Crystals that contain manganese compared by density, shear modulus, minimum optical phonon frequency and formation energy

The table lists the density, shear modulus, minimum optical phonon frequency and formation energy of 7 crystals that contain manganese, calculated with PBEsol in Quantum ESPRESSO 7.5.

| crystal | density (g/cm³) | shear modulus (GPa) | min. optical phonon at Γ (cm⁻¹) | formation energy (eV/atom) |
|---|---|---|---|---|
| Ba2TiMnO6 (Fm-3m) | 6.50 | 116 | -90.90 | -2.76 |
| MgMnTeSe (Pmm2) | 4.18 | 12 | 53.81 | -0.52 |
| MnZnCl2F2 (Cmmm) | 4.00 | 26 | 63.68 | -1.63 |
| Mn2SeO (P-4m2) | 5.42 | 26 | 90.46 | -0.90 |
| MnFe3 (Pmm2) | 9.31 | 201 | 167.70 | -0.04 |
| MnPtAs (half-Heusler) | 10.38 | 18 | 173.72 | -0.21 |
| MnNi3 (Cu3Au type) | 8.91 | 109 | 223.48 | -0.09 |

MnNi3 has the highest minimum optical phonon frequency in the table, 223.48 cm⁻¹. Ba2TiMnO6 has the lowest minimum optical phonon frequency, -90.90 cm⁻¹. Where the minimum optical phonon frequency is higher, the formation energy tends to be higher as well. An exception: MnZnCl2F2 has a higher minimum optical phonon frequency than MgMnTeSe (63.68 cm⁻¹ against 53.81 cm⁻¹), and still its formation energy of -1.63 eV/atom is lower than that of MgMnTeSe, -0.52 eV/atom. In the table, a negative frequency stands for an imaginary one. An imaginary frequency means that the structure is not stable in this form.